### Longitudinal speed of sound, Debye temperature and product of resistivity and mean free path calculated for crystals that contain iron

This memo collects calculated longitudinal speed of sound, Debye temperature and product of resistivity and mean free path for 13 crystals that contain iron. The calculations were run with PBEsol in VASP 6.6.1.

```
crystal	longitudinal speed of sound (km/s)	elastic Debye temperature (K)	resistivity × mean free path (×10⁻¹⁶ Ω m²)
HfVFe2 (Heusler)	5.095	332.4	8.931
TiFeSb (half-Heusler)	5.216	334.8	13.127
SrFe2As2 (I4/mmm)	4.740	345.8	20.554
FePd3 (P4/mmm)	5.190	365.4	7.266
FeCoPt2 (Pmmm)	4.912	367.7	7.129
Fe3Ag (Cu3Au type)	5.371	375.4	6.946
FeNi2Pt (Pmmm)	5.223	384.4	7.637
MnFeRh2 (Heusler)	5.743	434.5	11.998
Al3FeNi2 (P-3m1)	6.498	456.3	10.578
Fe3Cu (Cu3Au type)	5.680	462.6	6.296
FeNi (P4/mmm)	6.215	511.7	6.930
FeN (zinc blende)	8.005	562.0	7.033
AlFe (CsCl type)	7.520	628.9	5.949
```

The Debye temperature and the product of resistivity and mean free path mostly move in opposite directions. A crystal with a higher Debye temperature usually has a smaller product of resistivity and mean free path. Compare MnFeRh2 and FePd3: the Debye temperature is higher for MnFeRh2 (434.5 K as opposed to 365.4 K), yet the product of resistivity and mean free path of MnFeRh2 is larger, at 11.998 ×10⁻¹⁶ Ω m² against 7.266 ×10⁻¹⁶ Ω m². The product of resistivity and mean free path ranges from 5.949 ×10⁻¹⁶ Ω m² for AlFe to 20.554 ×10⁻¹⁶ Ω m² for SrFe2As2.